## Table of density and effective electron mass for crystals that contain tellurium

Below you will find 10 crystals that contain tellurium, each with its density and effective electron mass as calculated in SIESTA 5.4.2 with WC.

```
crystal               density (g/cm³)  electron mass (mₑ)
Na2Te (antifluorite)            2.993                0.22
MgGa2Te2Se2 (C2)                4.781                0.15
Zn6Te3Se2S (P31m)               5.443                0.12
Mg3ZnCd2Te6 (Cm)                4.710                0.11
Zn7Te5SeS (Cm)                  5.586                0.10
MgZn5Te3Se3 (P3m1)              5.033                0.10
Mg2ZnAl3Sb3Te3 (Cm)             4.219                0.10
Mg2HgTe2Se (P3m1)               5.061                0.09
Zn2Cd3Te5 (R3m)                 5.728                0.07
GaInHgTe4 (I-4)                 6.472                0.05
```

The effective electron mass ranges from 0.05 mₑ for GaInHgTe4 up to 0.22 mₑ for Na2Te. On the whole, the density goes down as the effective electron mass goes up: where the effective electron mass is larger, the density is mostly lower. An example that does not fit is Zn6Te3Se2S, whose effective electron mass of 0.12 mₑ is larger than the 0.10 mₑ of Mg2ZnAl3Sb3Te3, while its density, at 5.443 g/cm³, is higher than the 4.219 g/cm³ of Mg2ZnAl3Sb3Te3.